Mean nearest-neighbour distance, minimum direct gap and density of crystals of space group P6_3/mmc

For 12 crystals of space group P6_3/mmc, the mean nearest-neighbour distance, minimum direct gap and density were calculated with LDA in CP2K 2026.2 and are given in the table. Unlike the other values, the mean atomic mass is obtained from the formula alone.

```
crystal	mean nearest-neighbour distance (Å)	minimum direct gap (eV)	mean atomic mass (u)	density (g/cm³)
InSe	2.6280	0.3	96.9	5.7
SnC	2.0213	1.2	65.4	4.9
AlBiO3	1.9515	1.4	56.8	7.5
InCuO2	1.9039	0.8	52.6	6.5
GaAgO2	2.0055	1.9	52.4	7.4
YN	2.2828	0.7	51.5	5.2
HBr	1.9288	1.6	40.5	4.1
CuScO2	1.8776	2.3	35.1	4.8
GeO2	1.6922	3.3	34.9	2.9
MgS2	2.2472	1.0	29.5	2.4
NaAlO2	1.9518	1.8	20.5	3.2
MgO	2.0073	3.3	20.2	3.1
```

The density ranges from 2.4 g/cm³ for MgS2 to 7.5 g/cm³ for AlBiO3. The density mostly increases along with the mean atomic mass.

This does not hold for SnC and GaAgO2. The mean atomic mass of SnC is higher, 65.4 u against 52.4 u, while its density is lower, 4.9 g/cm³ against 7.4 g/cm³. The atoms of SnC occupy more volume than those of GaAgO2 (22.14 Å³ against 11.70 Å³). This is why SnC is the less dense crystal, even though its atoms are heavier. Despite almost equal values of mean atomic mass, 52.4 u for GaAgO2 and 51.5 u for YN, the density is 7.4 g/cm³ for the one and 5.2 g/cm³ for the other. Volumes from LDA are usually slightly smaller than measured ones, and densities are correspondingly slightly too high.